Computed work function and density of states near the Fermi level of selected sheets that contain sulfur

For 11 sheets that contain sulfur, the table reports the work function and density of states near the Fermi level, computed at the r2SCAN+rVV10 level in VASP. The crystal structures were relaxed beforehand with r2SCAN+D3(BJ).

| crystal | form | work function (eV) | DOS within 0.2 eV of the Fermi level (states/eV per atom) |
|---|---|---|---|
| NbS2 | 3 layers | 6.3 | 0.91 |
| ReMoS4 | single layer | 4.6 | 0.54 |
| TaS2 | parallel, S over a deeper S | 5.2 | 0.51 |
| HfTaTe2S2 | 3 layers | 4.7 | 0.47 |
| NbMoS4 | 2 layers | 6.2 | 0.46 |
| VWS4 | 2 layers | 6.0 | 0.44 |
| NbWS4 | 2 layers | 6.1 | 0.41 |
| VWMoS6 | single layer | 5.9 | 0.38 |
| SnTeS | 4 layers | 5.1 | 0.24 |
| TaWMo2S8 | single layer | 5.9 | 0.24 |
| TaNbPdS6 | 2 layers | 5.7 | 0.12 |

The work function ranges from 4.6 eV for ReMoS4 to 6.3 eV for NbS2. No systematic connection between the density of states near the Fermi level and the work function is apparent in these data. The 4 crystals that contain niobium have a mean work function of 6.1 eV, compared with 5.3 eV for the others.